The table below lists band gap and minimum optical phonon frequency for 14 crystals that contain oxygen. These are calculated values, obtained with PBE using VASP.

```
crystal           structure  band gap (eV)  min. optical phonon at Γ (cm⁻¹)
SiGeSn2O8              Immm            1.1                               99
YGaO3                  R-3c            3.7                             -127
Si3SnO8                  C2            3.4                               69
TaPbO3     cubic perovskite            0.0                               53
PbTiO3     cubic perovskite            1.6                             -184
NaTaO3                 Amm2            2.3                               26
YFeO3      cubic perovskite            0.0                             -123
Sc2O3                 P-3m1            3.4                              177
Sr2ZnWO6              Fm-3m            2.9                             -139
NbBiO4                 Cmmm            1.5                             -205
KLaTi2O6              I-42m            1.9                             -120
Ba4Sb2O              I4/mmm            0.6                              -88
BaCa2PbO             P4/mmm            0.0                               43
Mg4ZnO5                I4/m            3.1                              184
```

The minimum optical phonon frequency does not say much about the band gap here. The two do not follow any clear pattern.

A quick note on reading the phonon table: imaginary frequencies are listed as negative numbers, and any one of them means the structure isn't stable in this form.